Here we look at 11 crystals of space group R-3m that contain copper. For each one, the density of states near the Fermi level and density were computed with r2SCAN, using VASP 6.6.1, and the results are collected in the table.

| crystal | DOS within 0.2 eV of the Fermi level (states/eV per atom) | density (g/cm³) |
|---|---|---|
| CuIr | 1.1 | 16.14 |
| In2Ni3Cu3 | 0.5 | 9.37 |
| AlCu6Ir | 0.5 | 10.20 |
| Y4Zn2CuIr | 0.5 | 7.21 |
| InCu | 0.3 | 8.33 |
| AlCu | 0.3 | 5.65 |
| CuAg | 0.3 | 9.76 |
| CuBiH4 | 0.2 | 7.42 |
| BaCu4As2 | 0.2 | 7.17 |
| SrCu4As2 | 0.2 | 6.92 |
| CaCu4As2 | 0.2 | 6.63 |

For density, the table runs from 5.65 g/cm³ for AlCu up to 16.14 g/cm³ for CuIr. There is a tendency here, though not a strict law. A higher density generally goes with a higher density of states near the Fermi level. Not every pair follows this rule. CuBiH4 has a higher density than AlCu (7.42 g/cm³ against 5.65 g/cm³), yet its density of states near the Fermi level is lower: 0.2 states/eV per atom against 0.3 states/eV per atom.